**Computed substitution energy and gap between filled and empty levels of oxygen-doped crystals that contain sulfur**

We report substitution energy and gap between filled and empty levels of 10 oxygen-doped crystals that contain sulfur, all computed with PBEsol using the unnamed code.

\begin{tabular}{lrrrr}
\hline
crystal & crystal structure & defect & substitution energy (eV) & gap between filled and empty levels (eV) \\
\hline
Cu2ZnSnS4 & I-4 & O-doped, cell of 32 atoms & -0.48 & 0.000 \\
AgSbS & Pnma & O-doped, cell of 24 atoms & -0.42 & 0.000 \\
In2Ag2Se3S & C2 & O-doped, cell of 32 atoms & -0.52 & 0.000 \\
CdAg2SnSe2S2 & Fmm2 & O-doped, cell of 32 atoms & -0.46 & 0.000 \\
Cu6Hg3As4S12 & R3 & O-doped, cell of 25 atoms & -0.61 & 0.281 \\
KCSN & Pbcm & O-doped, cell of 32 atoms & -0.68 & 0.970 \\
LiScS2 & R-3m & O-doped, cell of 52 atoms & -2.00 & 1.435 \\
ZnAg2SiS4 & Pc & O-doped, cell of 32 atoms & -1.55 & 1.624 \\
CuBS2 & I-42d & O-doped, cell of 32 atoms & -1.54 & 1.641 \\
BaAl2Se2S2 & Cccm & O-doped, cell of 28 atoms & -2.03 & 3.169 \\
\hline
\end{tabular}

Gap between filled and empty levels and substitution energy tend to move in opposite directions across the table. Counter to this, the substitution energy of O-doped CuBS2 (-1.54 eV) is higher than that of O-doped LiScS2 (-2.00 eV), although O-doped CuBS2 has the larger gap between filled and empty levels (1.641 eV against 1.435 eV). The defects are neutral, and their energies refer to atoms exchanged with the pure elements.